The table lists 7 films with (001) faces together with their work function and surface energy, as calculated with PBEsol in VASP 6.6.1.

```
crystal	crystal structure	film	work function (eV)	surface energy (J/m²)
TiWO4(001)	P2_1/c	7.4 Å	4.2	1.375
CsO2(001)	I4/mmm	17.9 Å	4.2	0.114
K(001)	bcc	10.4 Å	2.3	0.129
In2AuSb2(001)	P2/c	8.6 Å	4.3	0.493
In(001)	I4/mmm	6.8 Å	4.2	0.487
WMo2(001)	Fmmm	6.7 Å	4.8	3.213
CoCuTe4(001)	P2_1/c	12.7 Å	4.6	0.521
```

The work function ranges from 2.3 eV for K(001) up to 4.8 eV for WMo2(001). On the whole, the surface energy follows the work function upward, although some crystals may not fit the trend. A case that breaks the pattern is In2AuSb2(001) next to TiWO4(001). Its work function is larger, 4.3 eV compared with 4.2 eV, and still its surface energy is lower, 0.493 J/m² compared with 1.375 J/m².